### Crystals of space group P4/mmm and their Young's modulus and transverse speed of sound

The calculations used SevenNet-l3i5 in SevenNet and cover 7 crystals of space group P4/mmm. For each, the table gives the Young's modulus and transverse speed of sound.

```
crystal  Young's modulus (GPa)  transverse speed of sound (km/s)
ReW3O12                 293.23                              4.10
MnCo3                   305.74                              3.41
Co5Pd                   176.92                              2.68
V2ZnAl                  108.66                              2.62
V2MnFe                  117.08                              2.35
Pt2SeS                   85.42                              1.61
ZnGaCu2                  40.94                              1.32
```

Of all crystals listed, ReW3O12 has the highest transverse speed of sound (4.10 km/s), while ZnGaCu2 has the lowest transverse speed of sound (1.32 km/s). The transverse speed of sound mostly increases with the Young's modulus, so a higher Young's modulus usually means a higher transverse speed of sound. MnCo3 and ReW3O12 run against this tendency. MnCo3 has the higher Young's modulus of the two (305.74 GPa against 293.23 GPa), yet its transverse speed of sound is lower (3.41 km/s against 4.10 km/s).